Listed below are 11 crystals of space group Pmm2 that contain sulfur with their lattice parameter b, mean nearest-neighbour distance and lattice parameter c, each worked out in VASP with r2SCAN+D3(BJ).

```
crystal,b (Å),mean nearest-neighbour distance (Å),c (Å)
NbReWMoS8,11.963,2.402,5.5479
TaReSn2S8,11.983,2.459,6.1834
TaWSn2S8,12.060,2.469,6.2096
V2ReWS8,12.097,2.349,5.4551
VMo3S8,12.124,2.376,5.4992
Ti2ReWS8,12.134,2.391,5.6454
NbMo3S8,12.165,2.410,5.5698
NbWMo2S8,12.202,2.409,5.5687
Ta2WMoS8,12.280,2.432,5.6266
WMo3S8,12.338,2.400,5.4899
W2Se3S,12.939,2.487,5.6543
```

No crystal here goes above the lattice parameter b of W2Se3S, which is 12.939 Å, or below that of NbReWMoS8, which is 11.963 Å. Knowing the mean nearest-neighbour distance of a crystal here tells you little about its lattice parameter b. The 4 crystals that contain rhenium have a mean lattice parameter b of 12.044 Å. The others average 12.301 Å.